Calculated band gap and bulk modulus for crystals that contain caesium

The table below gives band gap and bulk modulus for 11 crystals that contain caesium, all calculated with WC using SIESTA.

<table>
<tr><th>crystal</th><th>band gap (eV)</th><th>bulk modulus (GPa)</th></tr>
<tr><td>Cs2PdI6 (Fm-3m)</td><td>0.0</td><td>15.7</td></tr>
<tr><td>Cs2AuBiBr6 (P4/mmm)</td><td>0.0</td><td>26.6</td></tr>
<tr><td>Cs2InAgBr6 (Fm-3m)</td><td>0.0</td><td>29.0</td></tr>
<tr><td>Cs2AgAsBr6 (Fm-3m)</td><td>0.6</td><td>30.2</td></tr>
<tr><td>Cs2AgBiBr6 (Fm-3m)</td><td>1.1</td><td>27.4</td></tr>
<tr><td>CsH (rock salt)</td><td>2.2</td><td>10.5</td></tr>
<tr><td>CsLi3S2 (P-3m1)</td><td>2.6</td><td>8.6</td></tr>
<tr><td>CsBr (rock salt)</td><td>4.6</td><td>13.9</td></tr>
<tr><td>CsBr (CsCl type)</td><td>4.7</td><td>17.2</td></tr>
<tr><td>CsHfTlF6 (P3m1)</td><td>5.8</td><td>32.5</td></tr>
<tr><td>CsKHfF6 (P3m1)</td><td>7.4</td><td>27.8</td></tr>
</table>

Knowing the band gap of a crystal here tells you little about its bulk modulus. Averaged over the 3 crystals that contain silver, the band gap is 0.6 eV, against 3.4 eV for the rest.

Band gaps calculated with WC are usually smaller than measured ones.